## Worked example: lattice parameter a, elastic constant C11 and transverse speed of sound of crystals of the Cu3Au type that contain palladium

Below you will find 12 crystals of the Cu3Au type that contain palladium, together with their lattice parameter a, elastic constant C11 and transverse speed of sound. These numbers were calculated using LAMMPS and EAM.

```
crystal  a (Å)  C11 (GPa)  transverse speed of sound (km/s)
Ni3Pd    3.636     204.10                               2.5
Co3Pd    3.661     215.01                               2.5
Cu3Pd    3.700     140.62                               1.8
Fe3Pd    3.701     167.98                               2.3
CoPd3    3.822     252.05                               2.4
NiPd3    3.826     223.14                               2.2
FePd3    3.829     242.15                               2.3
Pd3Pt    3.882     289.45                               2.0
PdPt3    3.907     343.00                               1.8
AlPd3    3.929     188.63                               2.1
AuPd3    3.938     213.53                               1.7
Au3Pd    4.032     198.06                               1.4
```

The lattice parameter a ranges from 3.636 Å for Ni3Pd up to 4.032 Å for Au3Pd. As a rule, crystals with a higher transverse speed of sound have a smaller lattice parameter a, though there are exceptions. Compare FePd3 with Cu3Pd. Although FePd3 has the higher transverse speed of sound of the two (2.3 km/s and 1.8 km/s), its lattice parameter a of 3.829 Å is larger than the 3.700 Å of Cu3Pd.